This table gives the lattice parameter c and lattice parameter b of 9 crystals of space group Ama2 that contain tungsten as calculated with r2SCAN in VASP 6.6.1.

```
crystal   c (Å)   b (Å)
AlWMo2   7.0297  7.0295
WMo      7.1293  7.1273
W3Mo     7.1375  7.1362
TiW3     7.1186  7.1369
TaW2Mo   7.2188  7.2117
NbW3     7.2149  7.2125
TaW3     7.2290  7.2270
Ta2PtW   7.2035  7.2633
TaW      7.3236  7.3045
```

- Crystals with a larger lattice parameter c tend to have a larger lattice parameter b as well.
- The tendency does not hold for TaW2Mo compared with Ta2PtW. With 7.2188 Å its lattice parameter c is larger than the 7.2035 Å of Ta2PtW, while its lattice parameter b of 7.2117 Å is smaller than 7.2633 Å.
- Averaged over the 4 crystals that contain tantalum, the lattice parameter c is 7.2437 Å, and over the remaining ones it is 7.1260 Å.